### Calculated elastic constant C33 and bulk modulus for crystals of space group P-4m2

The table below lists elastic constant C33 and bulk modulus for 10 crystals of space group P-4m2, calculated with PET-OMat-S in UPET.

| crystal | C33 (GPa) | bulk modulus (GPa) |
|---|---|---|
| Ca2Pb3Sb3 | 46.9 | 39.5 |
| LuMgAl3In3 | 83.1 | 56.0 |
| NiCuAg4Sn2 | 88.0 | 85.8 |
| AlInP2 | 102.2 | 71.1 |
| La2O3 | 166.9 | 91.2 |
| InAlN2 | 212.4 | 152.3 |
| Fe3Co3Pt2 | 216.0 | 159.7 |
| NiPd2PtSi2 | 219.5 | 168.9 |
| MnFeNi4Pt2 | 233.1 | 148.3 |
| Zr3WO8 | 299.5 | 184.2 |

Zr3WO8 has the highest bulk modulus, 184.2 GPa, and Ca2Pb3Sb3 the lowest, 39.5 GPa. Elastic constant C33 generally follows bulk modulus: crystals whose bulk modulus is higher mostly have a higher elastic constant C33. An exception: Fe3Co3Pt2 has a bulk modulus of 159.7 GPa against 148.3 GPa for MnFeNi4Pt2, so the higher value, but an elastic constant C33 of 216.0 GPa against 233.1 GPa, which is lower.